# A table of defect formation energy, maximum shift of a host atom and gap between filled and empty levels for point defects in crystals that contain nitrogen

We start with 6 point defects in crystals that contain nitrogen. Their defect formation energy, maximum shift of a host atom and gap between filled and empty levels were calculated with HSE06 in the unnamed plane-wave code, and the table shows the results.

| crystal | crystal structure | defect | defect formation energy (eV) | max. shift of a host atom (Å) | gap between filled and empty levels (eV) |
|---|---|---|---|---|---|
| AlGa6P4N3 | R3m | Al-on-Ga antisite (site 2 of 6), cell of 42 atoms | -0.4 | 0.01 | 0.000 |
| SrN6 | Fddd | O interstitial, cell of 57 atoms | 0.9 | 0.81 | 3.842 |
| LiH3C3N3ClO3 | R3m | H vacancy, cell of 27 atoms | 3.1 | 0.41 | 2.555 |
| SiGe4SnN8 | I-4 | N vacancy (next to 2 Ge and 1 Si), cell of 27 atoms | 3.5 | 0.21 | 0.716 |
| Y2CN2O2 | P6_3/mmc | O interstitial, cell of 43 atoms | 0.8 | 0.89 | 4.611 |
| HC2N3 | Cmc2_1 | H vacancy, cell of 47 atoms | 2.4 | 0.15 | 2.318 |

The O interstitial in Y2CN2O2 stands out with the largest gap between filled and empty levels in the table (4.611 eV), while the smallest gap between filled and empty levels belongs to the Al-on-Ga antisite in AlGa6P4N3 (0.000 eV). As a rule, though not without exceptions, the crystals whose maximum shift of a host atom is larger also have a larger gap between filled and empty levels. Look at the N vacancy in SiGe4SnN8 and the H vacancy in HC2N3 to see that the rule is not strict: the N vacancy in SiGe4SnN8 has a larger maximum shift of a host atom (0.21 Å against 0.15 Å), but a smaller gap between filled and empty levels (0.716 eV against 2.318 eV). It helps to split the table in two. Of the crystals, 3 contain carbon, and their mean gap between filled and empty levels is 3.161 eV, whereas the other crystals have a mean of 1.519 eV. The defect energies in this report are for neutral defects, with atoms exchanged with the pure elements.